**Elastic constant C33, electronic permittivity, elastic constant C13 and elastic constant C44 of crystals that contain chlorine**

Listed here are 11 crystals that contain chlorine with their elastic constant C33, electronic permittivity, elastic constant C13 and elastic constant C44. The values come from calculations with PBE, run in the unnamed code. Not all of these crystals need exist outside of calculations, since calculations of this kind do not show whether they can be made.

```json
[
  {"crystal": "Cs2RbCl3", "structure": "I4/mmm", "C33 (GPa)": 27.91, "electronic relative permittivity": 2.338, "C13 (GPa)": 5.0, "C44 (GPa)": 4.3},
  {"crystal": "Rb2PtBr3Cl3", "structure": "R3m", "C33 (GPa)": 18.22, "electronic relative permittivity": 3.344, "C13 (GPa)": 5.8, "C44 (GPa)": 4.9},
  {"crystal": "SrClF", "structure": "P4/nmm", "C33 (GPa)": 63.97, "electronic relative permittivity": 2.864, "C13 (GPa)": 36.4, "C44 (GPa)": 23.8},
  {"crystal": "LaClO", "structure": "P4/nmm", "C33 (GPa)": 77.40, "electronic relative permittivity": 4.296, "C13 (GPa)": 49.4, "C44 (GPa)": 27.2},
  {"crystal": "Cs2Rb2BrCl3", "structure": "P4mm", "C33 (GPa)": 33.95, "electronic relative permittivity": 2.721, "C13 (GPa)": 5.2, "C44 (GPa)": 3.6},
  {"crystal": "Li3AgBrCl3", "structure": "I4mm", "C33 (GPa)": 24.87, "electronic relative permittivity": 3.354, "C13 (GPa)": 21.8, "C44 (GPa)": 11.3},
  {"crystal": "SrPbCl4", "structure": "R-3m", "C33 (GPa)": 45.66, "electronic relative permittivity": 3.671, "C13 (GPa)": 30.2, "C44 (GPa)": 18.0},
  {"crystal": "CsRbPtBr3Cl3", "structure": "R3m", "C33 (GPa)": 16.33, "electronic relative permittivity": 3.255, "C13 (GPa)": 5.3, "C44 (GPa)": 4.5},
  {"crystal": "Rb2ClF", "structure": "P4/mbm", "C33 (GPa)": 45.99, "electronic relative permittivity": 2.305, "C13 (GPa)": 3.4, "C44 (GPa)": 3.2},
  {"crystal": "Cs4TiGeCl12", "structure": "R-3m", "C33 (GPa)": 15.37, "electronic relative permittivity": 2.835, "C13 (GPa)": 5.3, "C44 (GPa)": 4.0},
  {"crystal": "Na4MgTe2Cl2", "structure": "I4/mmm", "C33 (GPa)": 28.85, "electronic relative permittivity": 4.579, "C13 (GPa)": 16.0, "C44 (GPa)": 11.8}
]
```

Crystals with a higher electronic permittivity tend to have a higher elastic constant C44 as well. Li3AgBrCl3 runs against this tendency: its electronic permittivity of 3.354 is higher than that of SrClF (2.864), yet its elastic constant C44, 11.3 GPa, is lower than the 23.8 GPa of SrClF. A mean electronic permittivity of 2.793 holds for the 5 crystals that contain rubidium. For the remaining crystals it is 3.600.